### Table of electronic permittivity and effective electron mass for crystals that contain selenium

Listed are 11 crystals that contain selenium with their electronic permittivity and effective electron mass, as calculated in the unnamed plane-wave code with r2SCAN. The mean atomic mass came from the formula, not from the calculations.

| crystal | structure | electronic relative permittivity | electron mass (mₑ) | mean atomic mass (u) |
|---|---|---|---|---|
| Zn2TeSe | I-42d | 7.2 | 0.1 | 84.3 |
| LaScSe3 | Pnma | 8.3 | 0.9 | 84.2 |
| Sc3AgAs2Se2 | P-4m2 | 7.1 | 1.4 | 68.8 |
| La2HSeSF | P-6m2 | 6.2 | 0.5 | 68.1 |
| La2HSeSF | P3m1 | 6.2 | 0.5 | 68.1 |
| MgAlGaSe4 | I-4 | 5.3 | 0.2 | 62.4 |
| Ge3SnSe2S6 | P1 | 5.5 | 0.5 | 57.2 |
| CaMgSe2 | C2/m | 4.4 | 0.3 | 55.6 |
| MgSe | rock salt | 5.8 | 0.3 | 51.6 |
| Mg6Se5S | P-62m | 5.7 | 0.4 | 47.7 |
| Mg6SeS5 | P-62m | 5.1 | 0.4 | 32.1 |

On the whole, a higher electronic permittivity went with a higher mean atomic mass in this table. MgSe and MgAlGaSe4 did not fit the tendency. MgSe had the higher electronic permittivity, 5.8 against 5.3, and still the lower mean atomic mass, 51.6 u against 62.4 u. Of the crystals listed, 5 contain magnesium. Their mean electronic permittivity was 5.3, that of the others 6.8. In electronic permittivity, the table spanned 4.4 (CaMgSe2) to 8.3 (LaScSe3).